Computed effective electron mass and elastic constant C12, crystals that contain magnesium

The table gives effective electron mass and elastic constant C12 for 15 crystals that contain magnesium, calculated with PBEsol in VASP 6.6.1.

```
crystal                electron mass (mₑ)  C12 (GPa)
MgBeCd2Te4 (P3m1)                    0.12         32
MgCO3 (R-3c)                         1.18         77
Mg4TeSeS2 (P3m1)                     0.22         40
CaMg2BiAs (P3m1)                     0.08         32
MgZn2S3 (P3m1)                       0.19         51
MgGeN2 (R-3m)                        0.39        115
MgZrB2O6 (R-3)                       2.32        102
MgGeS3 (R-3)                         0.47         64
SrMgGe (half-Heusler)                0.09         15
Mg6TeS5 (P3m1)                       0.24         45
Mg2AlAgSe4 (I-42m)                   0.16         48
MgScGaO4 (R3m)                       0.41        137
BaMg2Bi2 (P-3m1)                     0.05         21
MgSnAs2 (I-42d)                      0.05         42
MgGeN2 (I-42d)                       0.23        102
```

Of the crystals listed, MgScGaO4 has the highest elastic constant C12 (137 GPa). The lowest belongs to SrMgGe (15 GPa). The tendency is for the effective electron mass to be larger in crystals whose elastic constant C12 is higher. One exception: MgGeN2 (R-3m) has a higher elastic constant C12 than MgCO3, 115 GPa against 77 GPa, but a smaller effective electron mass, 0.39 mₑ against 1.18 mₑ. MgScGaO4 is another exception. It has the higher elastic constant C12 (137 GPa against 102 GPa for MgZrB2O6), yet its effective electron mass is smaller, at 0.41 mₑ against 2.32 mₑ. Among the crystals, the 3 that contain oxygen average 105 GPa in elastic constant C12. The others average 51 GPa.